The table covers 11 crystals with the cubic perovskite structure. Their density and mean nearest-neighbour distance were obtained from calculations with SCAN in VASP 6.6.1. Unlike the other columns, the mean atomic mass does not come from the calculations but from the formula.

```
crystal  mean atomic mass (u)  density (g/cm³)  mean nearest-neighbour distance (Å)
LaAlO3                  42.78            6.584                               2.0458
MgTaO3                  50.65            6.768                               2.1444
PbGeO3                  65.57            9.669                               2.0751
PbZrO3                  69.28            8.023                               2.2493
VPbS3                   70.86            5.896                               2.5113
BaTaO3                  73.26            8.867                               2.2163
KNbSe3                  73.78            4.653                               2.7544
HfPbO3                  86.74           10.414                               2.2224
TaPbO3                  87.23           11.012                               2.1854
CsCdBr3                 97.01            4.764                               2.9937
CsHgBr3                114.64            5.448                               3.0268
```

Where the mean atomic mass is higher, the mean nearest-neighbour distance is usually larger too. Compare TaPbO3 and VPbS3: mean atomic mass 87.23 u and 70.86 u, mean nearest-neighbour distance 2.1854 Å and 2.5113 Å. Despite the higher mean atomic mass, TaPbO3 has the smaller mean nearest-neighbour distance. BaTaO3 and PbZrO3 also depart from the trend. The mean atomic mass of BaTaO3 is higher, 73.26 u compared with 69.28 u, but its mean nearest-neighbour distance of 2.2163 Å is smaller than the 2.2493 Å of PbZrO3. For BaTaO3 and KNbSe3 the mean atomic mass nearly matches (73.26 u, 73.78 u), while the mean nearest-neighbour distance clearly does not (2.2163 Å, 2.7544 Å).